Below are 15 crystals that contain tin. For each one the table gives the band gap and formation energy, as calculated with rVV10 in Quantum ESPRESSO.

| crystal | structure | band gap (eV) | formation energy (eV/atom) |
|---|---|---|---|
| WSnS4 | P-6m2 | 0.000 | −0.451 |
| Nb2Sn2TeSeS6 | P3m1 | 0.000 | −0.649 |
| W2Sn2TeSeS6 | P3m1 | 0.000 | −0.340 |
| Ta2Sn2TeSeS6 | P3m1 | 0.000 | −0.622 |
| TiSnSe4 | P2/m | 0.000 | −0.658 |
| Sn2TeSeS2 | P3m1 | 0.000 | −0.160 |
| GeSnTe3 | P2_1/c | 0.175 | −0.089 |
| Ge2Sn2Te3S3 | P2_1 | 0.316 | −0.279 |
| GeSnTeSe | Pm | 0.392 | −0.245 |
| Ge2Sn2TeSe2S | Pm | 0.444 | −0.315 |
| GeSnSe2 | Pmn2_1 | 0.505 | −0.356 |
| GeSnBi4S8 | C2/m | 0.538 | −0.475 |
| Ge2Sn2TeS5 | P2_1 | 1.142 | −0.416 |
| Sn4NClF4 | Cm | 1.725 | −1.556 |
| SnH22C16Br6N2F2 | P-1 | 1.734 | −0.380 |

In this table, formation energy and band gap show no clear relation to each other. A mean formation energy of −0.346 eV/atom applies to the 9 crystals that contain tellurium, against −0.646 eV/atom for all other entries.